We compute the surface energy and mean nearest-neighbour distance of 6 films with (110) faces that contain iridium with SevenNet-0, using SevenNet 0.13.0, and collect the results in the table.

| crystal | crystal structure | film | surface energy (J/m²) | mean nearest-neighbour distance (Å) |
|---|---|---|---|---|
| Ir(110) | fcc | 4.1 Å | 2.6 | 2.62 |
| NiIr(110) | P4/mmm | 11.3 Å | 2.3 | 2.56 |
| AlIr(110) | CsCl type | 12.7 Å | 1.7 | 2.56 |
| Li2GaIr(110) | F-43m | 8.4 Å | 0.8 | 2.46 |
| HfCoIrSi2(110) | Cmme | 9.5 Å | 1.6 | 2.36 |
| IrO2(110) | rutile | 6.4 Å | 0.9 | 1.96 |

At 2.6 J/m², the surface energy of Ir(110) exceeds that of every other crystal here, and at 0.8 J/m², the surface energy of Li2GaIr(110) falls below all the rest. A higher surface energy tends to go with a larger mean nearest-neighbour distance in this set. One exception involves HfCoIrSi2(110) and Li2GaIr(110). The surface energy of HfCoIrSi2(110) is higher (1.6 J/m² against 0.8 J/m²), but its mean nearest-neighbour distance is smaller (2.36 Å against 2.46 Å).